Table of elastic constant C12, elastic constant C44 and elastic constant C13 for crystals of three elements

Listed below are 13 crystals of three elements with their elastic constant C12, elastic constant C44 and elastic constant C13, calculated in UPET 0.3.1 at the PET-OMat-S level. The calculations do not determine the mean atomic mass, which the formula gives.

```
crystal,structure,C12 (GPa),mean atomic mass (u),C44 (GPa),C13 (GPa)
Ga6CuRu,P-6m2,131.15,72.9,5.54,58.34
TiCrN2,P4/mmm,168.97,32.0,104.83,90.84
MnFe2Co,R-3m,15.49,56.4,82.83,-11.55
MgAgN,P6_3/mmc,417.58,48.7,8.93,44.05
Ti2Al3Co3,R3m,76.52,44.2,15.34,90.74
Mn2PI,P-6m2,3.97,66.9,4.65,-6.08
ZrMo5N6,P-3m1,308.91,54.6,151.55,215.69
Zn2NiPd,P4/mmm,154.77,74.0,83.85,139.19
LaHf3Bi5,P-62m,48.45,191.0,9.79,31.02
Ta3Al3C5,P6_3/mmc,132.99,62.2,151.19,135.94
FeCo6Ni7,P4/mmm,249.64,58.6,114.42,134.48
LiZrTa,P6_3/mmc,77.77,93.0,34.47,48.20
V2AlFe3,P4/mmm,141.87,49.4,98.54,128.76
```

In the table, the elastic constant C13 of ZrMo5N6 (215.69 GPa) is the highest, and that of MnFe2Co (−11.55 GPa) the lowest. In most cases, a higher elastic constant C13 goes with a higher elastic constant C44.

Compared with MnFe2Co, Ga6CuRu has a higher elastic constant C13 (58.34 GPa against −11.55 GPa) but an elastic constant C44 that is lower (5.54 GPa against 82.83 GPa). This pair runs against the tendency. TiCrN2 and Ti2Al3Co3 have nearly the same elastic constant C13 (90.84 GPa and 90.74 GPa) but clearly different elastic constants C44 (104.83 GPa and 15.34 GPa).